The table lists maximum shift of a host atom, outward shift of the neighbours and defect formation energy for 12 scandium vacancies in crystals that contain nitrogen, calculated with PET-OMat-S in UPET 0.3.1.

```
crystal     crystal structure                                                                                defect  max. shift of a host atom (Å)  mean outward shift of neighbours (Å)  defect formation energy (eV)
YSc2InN4                I-4m2  Sc vacancy (site 1 of 2), −0.75% biaxial strain in the (001) plane, cell of 39 atoms                          0.234                                  0.20                           8.1
ScInN2                   R-3m                                                          Sc vacancy, cell of 27 atoms                          0.177                                  0.18                           8.2
Sc2InN3                I4/mmm                                                          Sc vacancy, cell of 29 atoms                          0.200                                  0.17                           8.6
Sc3In2N5                 R-3m                                            Sc vacancy (site 1 of 2), cell of 29 atoms                          0.178                                  0.16                           8.7
Sc3InN4                 Pm-3m                                                          Sc vacancy, cell of 31 atoms                          0.143                                  0.14                           8.6
Sc2AlIn2N5               Imm2                                            Sc vacancy (site 2 of 2), cell of 29 atoms                          0.186                                  0.14                           8.4
ScAl2InN4                P2/m                                                          Sc vacancy, cell of 31 atoms                          0.142                                  0.13                           7.5
Sc2AlN3                  Immm                                                          Sc vacancy, cell of 29 atoms                          0.168                                  0.12                           8.8
Sc2GaInN4                R-3m                                                          Sc vacancy, cell of 31 atoms                          0.127                                  0.12                           8.2
Sc4GaN5                  R-3m                                            Sc vacancy (site 2 of 2), cell of 39 atoms                          0.121                                  0.11                           8.7
Sc5GaN6                 P-6m2                                            Sc vacancy (site 2 of 3), cell of 35 atoms                          0.230                                  0.09                           9.4
Sc3TiN4                 Pm-3m                                                          Sc vacancy, cell of 31 atoms                          0.211                                  0.08                           5.9
```

From these data, no systematic connection between outward shift of the neighbours and maximum shift of a host atom can be stated. Of all entries, the Sc vacancy in YSc2InN4 has the largest maximum shift of a host atom, 0.234 Å, and the Sc vacancy in Sc4GaN5 the smallest, 0.121 Å.